The volume per atom, formation energy and density of states near the Fermi level of crystals of space group P3m1

What follows is a table of 8 crystals of space group P3m1, each given with its volume per atom, formation energy and density of states near the Fermi level. None of these figures was measured: they come from calculations with PBE, carried out in CP2K.

| crystal | volume per atom (Å³) | formation energy (eV/atom) | DOS within 0.2 eV of the Fermi level (states/eV per atom) |
|---|---|---|---|
| NbSiGeC | 16.72 | 0.1635 | 0.36 |
| Sr2GaIn2Pb | 32.32 | -0.4028 | 0.53 |
| MnFePd | 14.14 | 0.0384 | 0.75 |
| Ga2CO | 12.92 | -0.4367 | 0.13 |
| NbW2CN2 | 10.63 | -0.4902 | 0.33 |
| Nb2MoCN2 | 10.79 | -0.8208 | 0.23 |
| NbSi3C4 | 11.37 | -0.1030 | 0.32 |
| Si3Ge2SnC2 | 16.25 | 0.1899 | 0.22 |

The volume per atom ranges from 10.63 Å³ for NbW2CN2 to 32.32 Å³ for Sr2GaIn2Pb. Read row by row, the table suggests that the formation energy mostly follows the volume per atom upward. One departure from the rule concerns Sr2GaIn2Pb and MnFePd. Although Sr2GaIn2Pb has the larger volume per atom (32.32 Å³, compared with 14.14 Å³), its formation energy of -0.4028 eV/atom is lower than the 0.0384 eV/atom of MnFePd.